**Calculated formation energy, mean nearest-neighbour distance and density of crystals that contain hafnium**

The following formation energy, mean nearest-neighbour distance and density of 9 crystals that contain hafnium come from calculations I ran in VASP with r2SCAN.

| crystal | structure | formation energy (eV/atom) | mean nearest-neighbour distance (Å) | density (g/cm³) |
|---|---|---|---|---|
| HfRuWC | P-6m2 | -0.328 | 2.315 | 14.3 |
| Hf3Pd5 | P4/mmm | -0.822 | 2.772 | 13.0 |
| HfO2 | fluorite | -3.848 | 2.179 | 11.0 |
| ZrHfN2 | C2 | -1.996 | 2.244 | 10.5 |
| HfTiW2O8 | Pmmm | -2.678 | 2.003 | 8.7 |
| Hf2VNiSi4 | Pm | -0.431 | 2.432 | 7.8 |
| Ba3Hf2TiO9 | P-3m1 | -3.651 | 2.200 | 7.7 |
| MgHf4ZnO10 | Amm2 | -3.475 | 2.007 | 7.6 |
| HfTiMo2Si8 | Pm | -0.312 | 2.490 | 6.0 |

As a rule, a larger mean nearest-neighbour distance goes with a higher formation energy in this table, with some exceptions. The tendency does not hold for Hf3Pd5 and HfRuWC. Although Hf3Pd5 has the larger mean nearest-neighbour distance, 2.772 Å compared with 2.315 Å, its formation energy of -0.822 eV/atom is lower than the -0.328 eV/atom of HfRuWC.